### Calculation results for crystals that contain palladium, density, volume per atom and formation energy

This table holds calculated density, volume per atom and formation energy for 8 crystals that contain palladium. The method was LDA, run in the unnamed code.

```
crystal     structure  density (g/cm³)  volume per atom (Å³)  formation energy (eV/atom)
FeCo5Pd2         P3m1            10.32                 11.33                       0.095
MnCoNi3Pd3      P-4m2            10.63                 11.89                       0.056
Fe5Co4Pd       P4/mmm             9.36                 11.03                       0.036
NiCuPdSb         Pmmm            10.59                 13.74                      −0.141
CoNiPd2Ge4         Pm             9.20                 14.02                      −0.397
Pd2AsP3            P1             6.29                 16.75                      −0.442
PdP2             C2/c             5.80                 16.05                      −0.515
Co3PdSi4           R3             7.40                 11.10                      −0.635
```

The density ranges from 5.80 g/cm³ for PdP2 to 10.63 g/cm³ for MnCoNi3Pd3. In most pairs of crystals, the one with the higher formation energy also has the higher density. Check FeCo5Pd2 and MnCoNi3Pd3 for yourself. FeCo5Pd2 has the higher formation energy (0.095 eV/atom, against 0.056 eV/atom for MnCoNi3Pd3), yet its density (10.32 g/cm³) is lower than that of MnCoNi3Pd3 (10.63 g/cm³). The mean density is 10.14 g/cm³ for the 3 crystals that contain nickel. It is 7.83 g/cm³ for the remaining ones.